Values of volume per atom, band gap and formation energy for 8 crystals that contain tellurium follow. They were calculated with r2SCAN in VASP.

```
crystal              volume per atom (Å³)  band gap (eV)  formation energy (eV/atom)
YTeO (Cmce)                        20.788            0.0                       -2.50
La2Te2S (P-3m1)                    37.310            1.5                       -1.89
Mg3SnTe2S2 (P4/mmm)                24.223            0.0                       -0.92
Cd2TeSe (R3m)                      32.006            0.6                       -0.64
Li2AlPTe (P4/mmm)                  19.550            0.0                       -0.60
Al2CuAgTe4 (Ama2)                  29.266            0.0                       -0.36
GaCuTe2 (I-42d)                    27.333            0.7                       -0.35
Ag2Te (Cmce)                       23.878            0.0                       -0.05
```

Crystals with a larger band gap mostly have a larger volume per atom. Compared with Cd2TeSe, GaCuTe2 has the larger band gap (0.7 eV against 0.6 eV), yet its volume per atom of 27.333 Å³ is smaller than the 32.006 Å³ of Cd2TeSe. The largest volume per atom belongs to La2Te2S, at 37.310 Å³. The smallest volume per atom belongs to Li2AlPTe, at 19.550 Å³.